For 6 crystals of space group R-3m that contain silicon, we calculated the densities of states near the Fermi level. The calculations used r2SCAN+rVV10 and were carried out in VASP 6.6.1. These calculations start from structures relaxed with r2SCAN. No calculation was needed for the mean atomic mass. The chemical formula fixes it.

```
crystal,mean atomic mass (u),DOS within 0.2 eV of the Fermi level (states/eV per atom)
InFe6Si,59.75,0.6
FePdSi4,45.77,0.3
AlFe6Si,48.77,0.8
CdSiN2,42.13,0.2
CoNiSi4,38.33,0.2
ZrSiS4,41.26,0.5
```

The 3 crystals that contain iron have a mean density of states near the Fermi level of 0.6 states/eV per atom. The others average 0.3 states/eV per atom. The mean atomic mass and the density of states near the Fermi level mostly move together. A higher mean atomic mass usually comes with a higher density of states near the Fermi level. The tendency does not hold for InFe6Si and AlFe6Si. Of the two, InFe6Si has the higher mean atomic mass, at 59.75 u compared with 48.77 u. But its density of states near the Fermi level of 0.6 states/eV per atom is lower than the 0.8 states/eV per atom of AlFe6Si.